Work function and density of states near the Fermi level of films with (001) faces

We ran r2SCAN+rVV10 in VASP 6.6.1 on 16 films with (001) faces. What came out is the work function and density of states near the Fermi level you see in the table. Before these runs, the structures had already been relaxed, using PBEsol.

```
crystal        crystal structure                     film  work function (eV)  DOS within 0.2 eV of the Fermi level (states/eV per atom)
TaW2Mo(001)                 C2/c                    4.5 Å                 4.7                                                       1.10
V4GaS8(001)                F-43m                    9.5 Å                 5.3                                                       0.54
GaPd2(001)                  Pnma                   11.7 Å                 4.6                                                       0.38
AuSb2(001)                  Pa-3                   13.3 Å                 4.6                                                       0.35
NiSi(001)                  P2_13                    8.9 Å                 4.9                                                       0.28
ReTe2(001)                     –  13 Å, Te at the surface                 4.7                                                       0.51
NbPS(001)                   Immm                   11.9 Å                 5.2                                                       0.30
Zr2N(001)                 rutile                    8.2 Å                 3.1                                                       0.77
PtMo(001)                   Pmma                    9.8 Å                 5.2                                                       0.87
BaHgPb(001)                 C2/m                   18.3 Å                 2.9                                                       0.35
Cu(001)                      fcc                    7.1 Å                 4.6                                                       0.31
VNi2(001)                   Immm                    7.5 Å                 5.0                                                       1.35
Re2Te3Se(001)                  –  13 Å, Se at the surface                 5.0                                                       0.65
Pt2SiGe(001)              P2_1/c                   11.0 Å                 5.0                                                       0.32
WGe2(001)                 I4/mmm                   16.4 Å                 4.6                                                       0.50
Hf2NbN3(001)                Cmcm                    6.7 Å                 2.4                                                       0.41
```

Which crystal has the highest density of states near the Fermi level? That's VNi2(001), at 1.35 states/eV per atom. The lowest belongs to NiSi(001), at 0.28 states/eV per atom. What about the density of states near the Fermi level and the work function? In this table I don't see a clear link between them.